# Electronic permittivity and minimum direct gap of crystals of four elements

With r2SCAN+D3(BJ) in the unnamed plane-wave code, the electronic permittivity and minimum direct gap were calculated for 7 crystals of four elements. The results are listed in the table. The crystal structures were relaxed beforehand with r2SCAN. This is a different method. The column of mean atomic mass comes from the formula, not from the calculations.

```
crystal    structure  electronic relative permittivity  minimum direct gap (eV)  mean atomic mass (u)
Cs2BiSbO4         C2                              3.52                    2.667                  82.6
ZnAlGaO4         R3m                              3.62                    2.525                  32.3
K2BiSbO4          C2                              3.77                    2.095                  59.1
ScZnGaO4         R3m                              4.04                    2.938                  34.9
InGaZnO4         R3m                              4.08                    1.766                  44.8
Na2BiSbO4         C2                              4.44                    1.525                  55.1
Ag2BiSbO4         C2                              5.60                    1.349                  76.3
```

The electronic permittivity and the minimum direct gap tend to move in opposite directions. A higher electronic permittivity is mostly found with a smaller minimum direct gap. Against this tendency, the minimum direct gap of ScZnGaO4 (2.938 eV) is larger than that of ZnAlGaO4 (2.525 eV), although ScZnGaO4 has a higher electronic permittivity (4.04 against 3.62).